### Crystals that contain rhodium: volume per atom and net spin moment per atom

For 13 crystals that contain rhodium, we calculated volume per atom and net spin moment per atom with PBE+U in VASP 6.6.1. The results are in the table. The mean atomic mass was not computed. It is taken from each formula.

| crystal | volume per atom (Å³) | mean atomic mass (u) | net moment per atom (μB) |
|---|---|---|---|
| Ba3CrRhO6 (R-3c) | 15.3 | 60 | 0.00 |
| GdRh3Si7 (R-3c) | 15.4 | 60 | 0.00 |
| Sr2VRhO6 (Fm-3m) | 12.0 | 43 | 0.00 |
| NaCoRhF6 (P4_2nm) | 12.8 | 33 | 0.00 |
| Ca3NiRhO6 (R-3c) | 12.2 | 34 | 0.09 |
| V2RhMoO8 (C2/m) | 12.4 | 36 | 0.25 |
| Sr4MnRhO8 (P4/mmm) | 13.7 | 45 | 0.31 |
| V2RhO5 (Cmcm) | 12.0 | 36 | 0.41 |
| LiFeRhO4 (Imma) | 11.0 | 33 | 0.57 |
| SrEu2Rh8B6 (Fmmm) | 14.1 | 75 | 0.82 |
| SrGd2Rh8B6 (Fmmm) | 13.8 | 76 | 0.84 |
| GdPd2Rh3 (P6_322) | 16.4 | 113 | 1.14 |
| Gd3RhRu (P6_3/m) | 24.7 | 135 | 4.39 |

- Across the table, the volume per atom ranges from 11.0 Å³ for LiFeRhO4 to 24.7 Å³ for Gd3RhRu.
- A larger volume per atom tends to go with a higher mean atomic mass.
- NaCoRhF6 and Sr2VRhO6 break the trend. With 12.8 Å³, the volume per atom of NaCoRhF6 is larger than the 12.0 Å³ of Sr2VRhO6. The mean atomic mass of NaCoRhF6 is lower, though: 33 u against 43 u.
- Crystals that contain gadolinium (4 of them) average 17.6 Å³ in volume per atom, the rest 12.8 Å³.